**Calculated density of states near the Fermi level and mean nearest-neighbour distance of crystals that contain gallium**

The table below holds the density of states near the Fermi level and mean nearest-neighbour distance for 10 crystals that contain gallium. All values are computed with TPSS in VASP.

\begin{tabular}{lrrr}
\hline
crystal & structure & DOS within 0.2 eV of the Fermi level (states/eV per atom) & mean nearest-neighbour distance (Å) \\
\hline
Ga3As2N5 & I-4m2 & 0.322 & 2.013 \\
Ga3Ni5 & Cmmm & 0.469 & 2.445 \\
MnGaCo2 & Heusler & 0.535 & 2.449 \\
AlGaCo2 & Heusler & 0.563 & 2.458 \\
GaP & rock salt & 0.539 & 2.567 \\
GaAuTeSe & P4mm & 0.365 & 2.708 \\
LaGa2 & P6/mmm & 0.529 & 2.762 \\
MgGaAgPt & F-43m & 0.317 & 2.764 \\
LaGa2 & I4\_1/amd & 0.726 & 2.767 \\
CaGa2 & cubic Laves & 0.466 & 2.950 \\
\hline
\end{tabular}

The density of states near the Fermi level is highest for LaGa2 (I4_1/amd), at 0.726 states/eV per atom, and lowest for MgGaAgPt, at 0.317 states/eV per atom. The mean nearest-neighbour distance and the density of states near the Fermi level do not follow each other in any clear way here. The mean nearest-neighbour distance hardly differs between MgGaAgPt and LaGa2 (I4_1/amd), at 2.764 Å and 2.767 Å, yet the density of states near the Fermi level is 0.317 states/eV per atom for MgGaAgPt and 0.726 states/eV per atom for LaGa2 (I4_1/amd).